We report the minimum direct gap and transverse speed of sound of 8 crystals of space group Pmm2 that contain oxygen. All values were computed with PBEsol in VASP.

```
crystal	minimum direct gap (eV)	transverse speed of sound (km/s)
BaSrZr2O6	3.456	3.81
SrSn2PbO6	2.130	3.20
BaHf2SnO6	3.182	2.98
YAgSO	1.054	2.56
Cs2TaNbO6	2.686	2.32
Zn3CdO4	0.181	2.30
ZrHfSeO3	0.973	2.08
ZrHfTeO3	1.412	2.03
```

BaSrZr2O6 has the highest transverse speed of sound in the table, at 3.81 km/s. ZrHfTeO3 has the lowest, at 2.03 km/s. Crystals with a higher transverse speed of sound tend to have a larger minimum direct gap. The trend is not strict. Compare Zn3CdO4 with ZrHfTeO3. The transverse speed of sound is higher for Zn3CdO4 (2.30 km/s against 2.03 km/s). The minimum direct gap is smaller for Zn3CdO4 (0.181 eV against 1.412 eV).